# Calculated Poisson's ratio and transverse speed of sound of crystals that contain aluminium

Listed below are the Poisson's ratio and transverse speed of sound of 8 crystals that contain aluminium. The numbers come from calculations with MACE-MPA-0 as the method and MACE as the code.

| crystal | structure | Poisson's ratio | transverse speed of sound (km/s) |
|---|---|---|---|
| Al8CoCu3 | C2 | 0.3389 | 3.00 |
| Al2Ga3As3N2 | R3m | 0.3351 | 2.55 |
| AlIn2As3 | I-4m2 | 0.3202 | 2.22 |
| AlGa4In3O12 | R3 | 0.3159 | 3.43 |
| Al2Ga3InSb6 | Cm | 0.3143 | 1.52 |
| Al5Co3 | Im-3m | 0.3080 | 3.63 |
| Hf2Ti2AlN5 | Imm2 | 0.2734 | 3.97 |
| Ti4Al3Si5 | Cm | 0.2220 | 4.77 |

Crystals with a higher transverse speed of sound tend to have a lower Poisson's ratio. Compare Al8CoCu3 with Al2Ga3InSb6: although Al8CoCu3 has the higher transverse speed of sound, 3.00 km/s as opposed to 1.52 km/s, its Poisson's ratio (0.3389) is higher than that of Al2Ga3InSb6 (0.3143). In the Poisson's ratio column, the top value is found for Al8CoCu3 and the bottom value for Ti4Al3Si5, 0.3389 and 0.2220 respectively.